## Calculated electron affinity, ionisation energy and band gap of films with (11-20) faces

Listed here are 17 films with (11-20) faces with their electron affinity, ionisation energy and band gap. All values were calculated with PBEsol in GPAW. The crystal structures were relaxed with PBE before these calculations.

```
crystal              crystal structure                    film  electron affinity (eV)  ionisation energy (eV)  band gap (eV)
ZnHgBiBr(11-20)                   P3m1                   4.7 Å                   3.661                     5.0           1.35
InN(11-20)                    wurtzite                   3.6 Å                   4.469                     5.5           1.08
GaInBiAs(11-20)                    R3m                   4.5 Å                   3.557                     4.6           1.09
Ga2PN(11-20)                       R3m                   5.3 Å                   4.604                     5.2           0.64
Cd2AsBr(11-20)                    P3m1                   6.7 Å                   4.205                     5.3           1.10
AlGa2SbP2(11-20)                  P3m1                   8.1 Å                   4.135                     5.1           0.93
GeSn(11-20)                       R-3m         6.6 Å, H-capped                   3.790                     4.6           0.79
GaAlP2(11-20)                      R3m                   3.9 Å                   3.827                     5.9           2.04
BN(11-20)                     wurtzite                   7.7 Å                   2.654                     6.6           3.92
Ga3Sb2As(11-20)                   P3m1                   6.4 Å                   4.473                     4.7           0.22
Zn3Se2S(11-20)                    P3m1                   4.0 Å                   3.215                     6.0           2.75
GaIn2SbP2(11-20)                  P3m1                   8.5 Å                   3.857                     4.8           0.95
GeSn2C(11-20)                      R3m                   7.9 Å                   4.010                     4.2           0.15
NaBiSeS(11-20)                     R3m                   8.3 Å                   3.210                     4.9           1.69
GaP(11-20)                    wurtzite                   3.9 Å                   3.871                     5.8           1.96
MgBeO2(11-20)                     P3m1                   9.1 Å                   1.916                     5.4           3.51
Cd3Hg3Te2Se4(11-20)                  –  7 Å, Se at the surface                   4.729                     5.5           0.77
```

Among these crystals, the highest ionisation energy belongs to BN(11-20), at 6.6 eV, and the lowest to GeSn2C(11-20), at 4.2 eV. Crystals with a larger band gap mostly have a higher ionisation energy as well. Compared with Cd3Hg3Te2Se4(11-20), NaBiSeS(11-20) has the larger band gap (1.69 eV against 0.77 eV), but its ionisation energy, 4.9 eV, is lower than the 5.5 eV of Cd3Hg3Te2Se4(11-20).